**Crystals that contain lanthanum compared by volume per atom, elastic constant C11 and maximum zone-centre phonon frequency without LO shift**

For 10 crystals that contain lanthanum, we calculated the volume per atom, elastic constant C11 and maximum zone-centre phonon frequency without LO shift with MACE-MPA-0 in MACE, and the results are listed in the table.

```
crystal,structure,volume per atom (Å³),C11 (GPa),"max. phonon at Γ, no LO shift (cm⁻¹)"
La2AlFeO6,Fm-3m,11.62,276.89,541.3
KLaV2O6,P4/mmm,12.03,239.29,439.9
LaYIn2O6,P3m1,14.00,160.16,505.7
La2ScInO6,R3,14.27,239.68,601.5
Na2LaNdO4,I-4m2,16.21,161.71,359.8
LaCo2SiGe,I4mm,16.64,194.24,335.7
LaCoPS,P4/nmm,18.26,157.99,322.8
La2TiCoS6,P4/mmm,19.79,122.27,388.1
KLaRu2S6,P4/mmm,20.70,96.23,498.7
LaBi,rock salt,37.18,114.43,100.3
```

A larger volume per atom usually goes with a lower elastic constant C11 in this table. This is a tendency, and it has exceptions. A counterexample is LaCo2SiGe, which has a larger volume per atom than LaYIn2O6 (16.64 Å³ against 14.00 Å³) and still an elastic constant C11 that is higher (194.24 GPa against 160.16 GPa). If we sort the table by elastic constant C11, La2AlFeO6 comes out on top with 276.89 GPa and KLaRu2S6 at the bottom with 96.23 GPa. The volume per atom hardly differs between LaYIn2O6 (14.00 Å³) and La2ScInO6 (14.27 Å³). The elastic constant C11, on the other hand, does: 160.16 GPa against 239.68 GPa.